I ran r2SCAN calculations in GPAW for 6 crystals of space group P6_3/mmc that contain zinc. The table gives their formation energy, mean nearest-neighbour distance and band gap. Mean atomic mass needs no calculation here. The formula alone gives it.

| crystal | formation energy (eV/atom) | mean nearest-neighbour distance (Å) | mean atomic mass (u) | band gap (eV) |
|---|---|---|---|---|
| ZnReN2 | 0.0761 | 2.162 | 69.9 | 0.000 |
| MgZn3 | -0.0537 | 2.715 | 55.1 | 0.000 |
| LiZn3 | -0.1528 | 2.664 | 50.8 | 0.000 |
| KZnP | -0.6015 | 2.708 | 45.2 | 1.382 |
| Zn4AlInO7 | -1.9791 | 1.952 | 39.6 | 1.783 |
| ScZn4AlO7 | -2.3648 | 1.946 | 34.3 | 2.414 |

Crystals with a larger band gap mostly have a smaller mean nearest-neighbour distance. It is a tendency, not a strict rule. KZnP and ZnReN2 go against this. KZnP has the larger band gap, 1.382 eV against 0.000 eV. Yet its mean nearest-neighbour distance is larger, 2.708 Å against 2.162 Å. MgZn3 has the largest mean nearest-neighbour distance in the table, at 2.715 Å. ScZn4AlO7 has the smallest, at 1.946 Å.